**Distance to the site's neighbours and gap between filled and empty levels of point defects in crystals that contain titanium**

The table lists the distance to the site's neighbours and gap between filled and empty levels of 12 point defects in crystals that contain titanium, calculated with r2SCAN in the unnamed plane-wave code.

```
crystal   crystal structure                             defect  mean distance to neighbours (Å)  gap between filled and empty levels (eV)
CaTiGeO5               C2/c          S-doped, cell of 32 atoms                            2.102                                       3.0
SrTiO3               I4/mcm         Ge-doped, cell of 40 atoms                            1.910                                       2.4
TiO2               P4_2/mnm         Se-doped, cell of 48 atoms                            2.421                                       1.6
PbTiO3                 P4mm                            12.5% V                            1.904                                       1.2
BaTiO3                 Amm2         Ni-doped, cell of 40 atoms                            1.952                                       0.9
Ti3Pb2O8               C2/m         Ga-doped, cell of 26 atoms                            1.847                                       0.2
TiFe4Si3             P4/mmm         As-doped, cell of 32 atoms                            2.387                                       0.0
Hf3TiTe8                  –  As-doped, sheet, cell of 36 atoms                            2.601                                       0.0
Zr3TiTe8                  –  As-doped, sheet, cell of 36 atoms                            2.582                                       0.0
Ti3SnS8                   –  Sc-doped, sheet, cell of 36 atoms                            2.563                                       0.0
ZrTiSe4                   –  Sb-doped, sheet, cell of 36 atoms                            2.894                                       0.0
HfTiSe4                  Pc         Sb-doped, cell of 24 atoms                            2.787                                       0.0
```

The distance to the site's neighbours ranges from 1.847 Å for Ga-doped Ti3Pb2O8 to 2.894 Å for Sb-doped ZrTiSe4. Sorted by gap between filled and empty levels, the crystals fall roughly into the reverse order by distance to the site's neighbours. A larger gap between filled and empty levels usually comes with a smaller distance to the site's neighbours. The tendency does not hold for S-doped CaTiGeO5 and Ga-doped Ti3Pb2O8. The gap between filled and empty levels of S-doped CaTiGeO5, 3.0 eV, is larger than that of Ga-doped Ti3Pb2O8, 0.2 eV, but its distance to the site's neighbours, 2.102 Å, is larger than the 1.847 Å of Ga-doped Ti3Pb2O8. The 6 crystals that contain oxygen have a mean distance to the site's neighbours of 2.023 Å. For the others the mean is 2.636 Å.